Formation energy, mean nearest-neighbour distance and density for a set of crystals that contain sulfur

For 8 crystals that contain sulfur, we calculated formation energy, mean nearest-neighbour distance and density with rev-vdW-DF2, using VASP 6.6.1. The results are given in the following table. The mean atomic mass listed in the table is not a calculated result. It follows directly from the chemical formula.

| crystal | structure | formation energy (eV/atom) | mean nearest-neighbour distance (Å) | density (g/cm³) | mean atomic mass (u) |
|---|---|---|---|---|---|
| Sn2Se3S | P3m1 | -0.37 | 2.6989 | 5.501 | 84 |
| Cu2SeS | P3m1 | -0.21 | 2.2914 | 5.368 | 60 |
| Ge4Se3S | Pmc2_1 | -0.28 | 2.5418 | 5.085 | 70 |
| TaPtTe2S2 | P2/m | -0.47 | 2.5543 | 8.324 | 116 |
| Bi2S3 | C2/m | -0.41 | 2.6439 | 6.717 | 103 |
| NbReMo2S8 | P3m1 | -0.92 | 2.4227 | 5.572 | 61 |
| NbWSe2S2 | P3m1 | -0.88 | 2.4925 | 6.915 | 83 |
| Hf2TeSeS2 | P2/m | -1.39 | 2.6198 | 6.900 | 105 |

- When the crystals are compared pairwise, the one with the larger mean nearest-neighbour distance mostly has the higher mean atomic mass too.
- An exception is found in Sn2Se3S and TaPtTe2S2. The mean nearest-neighbour distance is 2.6989 Å for Sn2Se3S and 2.5543 Å for TaPtTe2S2, so Sn2Se3S has the larger mean nearest-neighbour distance, while its mean atomic mass, 84 u, is lower than that of TaPtTe2S2, 116 u.
- Ge4Se3S and TaPtTe2S2 have nearly the same mean nearest-neighbour distance (2.5418 Å and 2.5543 Å), but their mean atomic mass differs clearly: 70 u against 116 u.
- Of all entries, Cu2SeS shows the smallest mean nearest-neighbour distance, 2.2914 Å, and Sn2Se3S the largest, 2.6989 Å.